For each of the 9 crystals that contain aluminium below, the formation energy, elastic constant C33 and elastic constant C12 were calculated with SevenNet-l3i5, using SevenNet.

```
crystal     structure  formation energy (eV/atom)  C33 (GPa)  C12 (GPa)
Sc4AlGeC2       P-6m2                      −0.580        156       60.9
Al2WMoN4         P3m1                      −0.613        406      132.7
AlTlSeS           R3m                      −0.750         64       35.6
YAlO3            P3m1                      −2.984         59      114.2
La3AlO6           R32                      −3.248        141      113.6
ScAl2InO6          R3                      −2.692        238      156.3
AlGaIn2Se6         R3                      −0.500         92       57.0
NaAlSi         P4/nmm                      −0.116         54       18.5
Al8SbAs3P4        R3m                      −0.499        119       47.9
```

The formation energy is highest for NaAlSi, at −0.116 eV/atom, and lowest for La3AlO6, at −3.248 eV/atom. The elastic constant C12 and the formation energy tend to move in opposite directions across the table. Sc4AlGeC2 and AlTlSeS run against this trend. The formation energy of Sc4AlGeC2 is higher (−0.580 eV/atom versus −0.750 eV/atom), while its elastic constant C12 is higher (60.9 GPa versus 35.6 GPa). Splitting the table, the 3 crystals that contain oxygen give a mean formation energy of −2.975 eV/atom, while the others give −0.510 eV/atom.